### Density of states near the Fermi level, degree of spin polarisation near the Fermi level and maximum atomic spin moment of crystals that contain copper

The following table gives calculated density of states near the Fermi level, degree of spin polarisation near the Fermi level and maximum atomic spin moment for 6 crystals that contain copper. The calculations used LDA and were carried out with SIESTA. All calculations start from structures previously relaxed with PBEsol. Unlike the other columns, the mean atomic mass is obtained from the formula alone.

```
crystal            DOS within 0.2 eV of the Fermi level (states/eV per atom)  mean atomic mass (u)  degree of spin polarisation (%)  max. spin moment of an atom (μB)
CrCo2CuO4 (C2/m)                                                         0.3                    37                              8.2                               3.4
Sr2FeCuO6 (Fm-3m)                                                        0.5                    39                             34.8                               2.3
Mg2CuO3 (P-3m1)                                                          0.7                    27                             99.7                               0.6
AlCoCu (Imma)                                                            0.7                    50                             45.4                               0.8
AlCoCuIr (F-43m)                                                         1.1                    85                             54.1                               0.7
MnNi5CuPt (Pmmm)                                                         1.4                    76                             24.1                               3.0
```

Within the table, the degree of spin polarisation near the Fermi level is highest for Mg2CuO3, at 99.7 %, and lowest for CrCo2CuO4, at 8.2 %. The ordering by the maximum atomic spin moment is the exact inverse of the ordering by the degree of spin polarisation near the Fermi level, with no exceptions.